### Computed band gap, effective hole mass and effective electron mass of crystals of space group Pm

For 8 crystals of space group Pm, the table gives the band gap, effective hole mass and effective electron mass. The values come from calculations with PBE, carried out in CP2K 2026.2. A separate relaxation with PBEsol supplied the crystal structures.

| crystal | band gap (eV) | hole mass (mₑ) | electron mass (mₑ) |
|---|---|---|---|
| Na6Mn2AsPC2O14 | 1.7 | 3.005 | 0.57 |
| CdPbTeSO6 | 2.2 | 1.265 | 1.07 |
| YAlN2 | 1.0 | 0.565 | 0.34 |
| Ga3AlAs4 | 0.7 | 0.130 | 0.05 |
| Hf2SiSnO8 | 2.8 | 1.911 | 0.44 |
| Al2Ga5InAs8 | 0.5 | 0.118 | 0.04 |
| Al3BN4 | 4.3 | 0.833 | 0.39 |
| YAlGa2N4 | 1.3 | 1.714 | 0.19 |

The effective electron mass and the effective hole mass mostly rise together in this table. The tendency does not hold for CdPbTeSO6 and Hf2SiSnO8. Although the effective electron mass is larger for CdPbTeSO6, at 1.07 mₑ compared with 0.44 mₑ, its effective hole mass of 1.265 mₑ is smaller than the 1.911 mₑ of Hf2SiSnO8. The tendency also fails for Al3BN4 and YAlGa2N4. The effective electron mass is larger for Al3BN4 (0.39 mₑ) than for YAlGa2N4 (0.19 mₑ). The effective hole mass, by contrast, is smaller for Al3BN4 (0.833 mₑ) than for YAlGa2N4 (1.714 mₑ). A mean effective hole mass of 0.672 mₑ holds for the 5 crystals that contain aluminium. The rest have a mean of 2.060 mₑ. The effective hole mass is largest for Na6Mn2AsPC2O14 (3.005 mₑ). It is smallest for Al2Ga5InAs8 (0.118 mₑ).